### Computed mean nearest-neighbour distance and density across crystals of space group Fm-3m

Here are 15 crystals of space group Fm-3m with their mean nearest-neighbour distance and density, all calculated with PET-OMAD-S in UPET 0.3.1.

| crystal | mean nearest-neighbour distance (Å) | density (g/cm³) |
|---|---|---|
| Zn3Au | 2.669 | 11.1 |
| Ga3Au | 2.827 | 9.7 |
| Cu3Sb | 2.656 | 9.0 |
| Ba2LiOsO6 | 2.103 | 7.3 |
| NbV3 | 2.635 | 7.2 |
| TiTaGe2O6 | 2.108 | 6.5 |
| BaSrZr2O6 | 2.250 | 5.8 |
| Mg2HfTiO6 | 2.091 | 5.1 |
| Ca2OsH6 | 1.898 | 5.0 |
| Ba2SbAsS6 | 2.639 | 4.6 |
| Rb2InCuCl6 | 2.676 | 3.7 |
| Li3Ag | 2.763 | 3.3 |
| Li3As | 2.633 | 2.8 |
| K2SnCl6 | 2.680 | 2.8 |
| Li3Zn | 2.741 | 2.3 |

Between the mean nearest-neighbour distance and the density, this table shows no clear relation. Zn3Au and Li3As have nearly the same mean nearest-neighbour distance, 2.669 Å and 2.633 Å, but their density differs clearly: 11.1 g/cm³ against 2.8 g/cm³. Keep in mind that calculations like these say nothing about whether each crystal can be made. Some exist only on paper.